Below are 12 films that contain arsenic. Their density of states near the Fermi level and work function were calculated using r2SCAN as implemented in the unnamed code. The crystal structures had been relaxed beforehand with PBEsol.

```
crystal,crystal structure,film,DOS within 0.2 eV of the Fermi level (states/eV per atom),work function (eV)
Ni2AsP(010),C2/m,8.7 Å,0.422,4.912
SrNiAgAs2(100),I-4m2,8.5 Å,0.494,3.786
KFe2As2(101),I4/mmm,3.6 Å,0.519,4.502
VCrAs2(010),Pmc2_1,12.3 Å,0.646,3.343
ZrNi4As2(001),P4_2/mnm,3.7 Å,0.893,4.595
AlB2AsP2(11-20),P3m1,5.0 Å,0.309,5.407
HfMoAs2(010),Imm2,5.3 Å,0.761,4.442
GaAl3As4(11-20),P-3m1,3.7 Å,0.308,5.748
Ta5As4(110),I4/m,13.8 Å,0.398,4.001
ZrRuAs(10-10),P-62m,17.0 Å,0.599,3.678
NiAs(010),Cmc2_1,5.4 Å,0.443,4.795
Ce2AsN(11-20),–,"8 Å, Ce at the surface",2.437,2.622
```

The work function generally runs against the density of states near the Fermi level: where one is higher, the other is usually smaller. Compare ZrNi4As2(001) and SrNiAgAs2(100): 0.893 states/eV per atom against 0.494 states/eV per atom for the density of states near the Fermi level, but 4.595 eV against 3.786 eV for the work function, so the work function of ZrNi4As2(001) is larger despite its higher density of states near the Fermi level. At the top end, Ce2AsN(11-20) reaches a density of states near the Fermi level of 2.437 states/eV per atom, and at the bottom end GaAl3As4(11-20) has 0.308 states/eV per atom.